We computed the quasiparticle mass enhancement and maximum instantaneous d-shell moment of 10 crystals of two elements at the PBEsol+DMFT level in w2dynamics, and the table gathers the values. All structures were taken from an earlier relaxation with r2SCAN. DMFT describes the paramagnet at 600 K.

| crystal | structure | mass enhancement | max. instantaneous moment of a d shell (μB) |
|---|---|---|---|
| Fe3As | Cu3Au type | 5.339 | 2.4 |
| VN | rock salt | 1.572 | 1.8 |
| Ni2Si | antifluorite | 1.248 | 1.0 |
| CoSi | NiAs type | 1.238 | 1.3 |
| VRh3 | Cu3Au type | 1.203 | 1.9 |
| IrRu | R-3m | 1.128 | 1.6 |
| NbPt | Pmma | 1.128 | 1.7 |
| PtMo3 | Pm-3n | 1.125 | 1.8 |
| MoN | WC type | 1.112 | 1.7 |
| Al2Ru | Pnma | 1.106 | 1.4 |

The maximum instantaneous d-shell moment ranges from 1.0 μB for Ni2Si to 2.4 μB for Fe3As. In this table, the maximum instantaneous d-shell moment shows no clear dependence on the quasiparticle mass enhancement.